The formation energy and electronic permittivity of crystals that contain aluminium

I used the unnamed code with PBEsol to calculate the formation energy and electronic permittivity for 9 crystals that contain aluminium. The table gives the values I obtained.

| crystal | structure | formation energy (eV/atom) | electronic relative permittivity |
|---|---|---|---|
| YAl2GaN4 | Pm | -1.1283 | 5.829 |
| YV2AlO8 | I-4 | -2.6962 | 5.639 |
| Al3Ga2InP6 | Pm | -0.4477 | 9.501 |
| CaAl2Te4 | P-42m | -0.6252 | 6.227 |
| LiAlS2 | P6_3/mmc | -1.0971 | 5.123 |
| Mg2AlCuTe4 | I-42m | -0.5341 | 7.571 |
| LaYAl2O6 | R32 | -3.3847 | 4.527 |
| Al2GaB2N5 | R3m | -0.8853 | 5.068 |
| ScAlCuAgS4 | I-4 | -0.9704 | 7.343 |

As far as I can see, the electronic permittivity tends to be higher where the formation energy is higher, with some exceptions. An example that breaks the pattern is Al2GaB2N5 compared with YAl2GaN4. Its formation energy (-0.8853 eV/atom) is higher than that of YAl2GaN4 (-1.1283 eV/atom), and still its electronic permittivity (5.068) is lower than the 5.829 of YAl2GaN4. The electronic permittivity ranges from 4.527 for LaYAl2O6 to 9.501 for Al3Ga2InP6. The 3 crystals that contain yttrium have a mean electronic permittivity of 5.332, while the others have a mean of 6.806.